We report the maximum shift of a host atom and maximum gap near the Fermi level of 9 point defects in crystals that contain sulfur. All values were obtained from r2SCAN+D3(BJ) calculations performed with the unnamed code.

| crystal | crystal structure | defect | max. shift of a host atom (Å) | max. gap near the Fermi level (eV) |
|---|---|---|---|---|
| Ga3InSe2S2 | P3m1 | S vacancy (next to 3 Ga), cell of 31 atoms | 0.1 | 0.590 |
| Zr2TiSe4S2 | P3m1 | Se vacancy (site 1 of 4), cell of 35 atoms | 0.0 | 0.313 |
| In8TeSe6S | P3m1 | Te-on-In antisite (site 2 of 8), cell of 48 atoms | 0.4 | 0.810 |
| TiS3 | P2_1/m | Ti vacancy, cell of 31 atoms | 0.2 | 0.331 |
| Hf3Se5S | Cm | Hf vacancy (next to 1 S and 5 Se), cell of 26 atoms | 0.2 | 1.020 |
| WMo3S8 | Pmm2 | S vacancy (site 4 of 4), cell of 23 atoms | 0.0 | 0.253 |
| Hf5Se9S | P3m1 | O interstitial, cell of 46 atoms | 2.6 | 0.463 |
| MoSeS | Pnma | S vacancy, cell of 23 atoms | 0.1 | 0.287 |
| Mo2SBr2 | Cmcm | S interstitial, cell of 31 atoms | 1.5 | 1.220 |

In general, the maximum gap near the Fermi level is larger where the maximum shift of a host atom is larger, although the relation is not strict. One departure from the trend concerns the O interstitial in Hf5Se9S and the Hf vacancy in Hf3Se5S: the maximum shift of a host atom of the O interstitial in Hf5Se9S is larger (2.6 Å versus 0.2 Å), yet its maximum gap near the Fermi level (0.463 eV) is smaller than that of the Hf vacancy in Hf3Se5S (1.020 eV).